# The work function and mean nearest-neighbour distance of films with (111) faces

For this comparison I took 18 films with (111) faces and calculated their work function and mean nearest-neighbour distance with PBEsol, using Quantum ESPRESSO 7.5.

| crystal | crystal structure | film | work function (eV) | mean nearest-neighbour distance (Å) |
|---|---|---|---|---|
| LaPd3(111) | Cu3Au type | 9.6 Å | 3.64 | 2.855 |
| Mo(111) | bcc | 6.3 Å | 4.01 | 2.595 |
| Fe(111) | bcc | 4.9 Å | 4.07 | 2.368 |
| In2Pt3Sn4(111) | – | 11 Å, In at the surface | 4.21 | 2.753 |
| Zr(111) | fcc | 12.9 Å | 4.33 | 3.070 |
| Sc3Al2Ni3(111) | – | 10 Å, Ni at the surface | 4.33 | 2.509 |
| W(111) | bcc | 7.3 Å | 4.37 | 2.585 |
| Cd3Pd(111) | Cu3Au type | 7.2 Å | 4.42 | 2.853 |
| MnCr6(111) | – | 11 Å, Mn at the surface | 4.48 | 2.329 |
| Cu(111) | fcc | 16.5 Å | 4.97 | 2.511 |
| Cu3Au(111) | Cu3Au type | 6.5 Å | 4.98 | 2.572 |
| PdTe2(111) | Pa-3 | 11.4 Å | 5.02 | 2.671 |
| Cu3Pd(111) | Cu3Au type | 6.3 Å | 5.09 | 2.546 |
| Ru(111) | fcc | 13.0 Å | 5.12 | 2.610 |
| CuAu3(111) | – | 9 Å, Au at the surface | 5.13 | 2.747 |
| Co(111) | fcc | 8.0 Å | 5.16 | 2.394 |
| AlPt3(111) | Cu3Au type | 6.7 Å | 5.28 | 2.700 |
| Pd(111) | fcc | 13.4 Å | 5.35 | 2.740 |

Of all the crystals in the table, Pd(111) has the largest work function, 5.35 eV. The smallest work function, 3.64 eV, belongs to LaPd3(111). I looked for a link between the work function and the mean nearest-neighbour distance in these crystals and did not find a clear one. The 4 crystals that contain copper average 5.04 eV in work function. The remaining ones average 4.56 eV.